### Computed volume per atom and density for crystals of two elements

Below are volume per atom and density of 10 crystals of two elements. The values come from revPBE calculations run in VASP. The mean atomic mass column comes from the chemical formula, not from the calculations.

| crystal | structure | volume per atom (Å³) | density (g/cm³) | mean atomic mass (u) |
|---|---|---|---|---|
| MnSb | NiAs type | 21.0 | 6.98 | 88.3 |
| TaV | Cmmm | 16.3 | 11.78 | 115.9 |
| Fe2O3 | R-3c | 9.0 | 5.92 | 31.9 |
| CdF2 | fluorite | 14.3 | 5.83 | 50.1 |
| HfO2 | P2_1/c | 11.8 | 9.83 | 70.2 |
| SiO2 | P4_32_12 | 15.8 | 2.11 | 20.0 |
| CaCl2 | rutile | 30.6 | 2.01 | 37.0 |
| Cu3Au | Cu3Au type | 13.8 | 11.62 | 96.9 |
| NiSi | P2_13 | 11.7 | 6.16 | 43.4 |
| HfO2 | rutile | 12.9 | 9.05 | 70.2 |

The table gives no clear connection between mean atomic mass and volume per atom.